Values of effective hole mass, effective electron mass and mean nearest-neighbour distance are given for 10 crystals that contain selenium. They were obtained from HSE06 calculations run in the unnamed code.

```
crystal       structure  hole mass (mₑ)  electron mass (mₑ)  mean nearest-neighbour distance (Å)
TeSeO6              R-3           2.200                0.55                               1.7949
Hg3PbSe4          P-43m           1.333                0.34                               2.7246
YBiSeO2            Cmcm           0.563                0.56                               2.4583
MgSe        zinc blende           0.533                0.20                               2.5780
LiGa2AgSe4          I-4           0.477                0.18                               2.4680
InCuSeS              Cc           0.430                0.12                               2.4015
Sb2SeO2          I4/mmm           0.427                0.20                               2.4275
InCuSeS            Pmm2           0.366                0.12                               2.4097
ZnSe        zinc blende           0.286                0.13                               2.4685
Al4GeSb2Se        I-42m           0.230                0.17                               2.5297
```

Extremes of mean nearest-neighbour distance: maximum 2.7246 Å (Hg3PbSe4), minimum 1.7949 Å (TeSeO6). Sorting by effective electron mass does not bring the values of mean nearest-neighbour distance into any recognizable order. Similar effective electron mass does not imply similar mean nearest-neighbour distance: TeSeO6 and YBiSeO2 have values of effective electron mass of 0.55 mₑ and 0.56 mₑ, yet values of mean nearest-neighbour distance of 1.7949 Å and 2.4583 Å.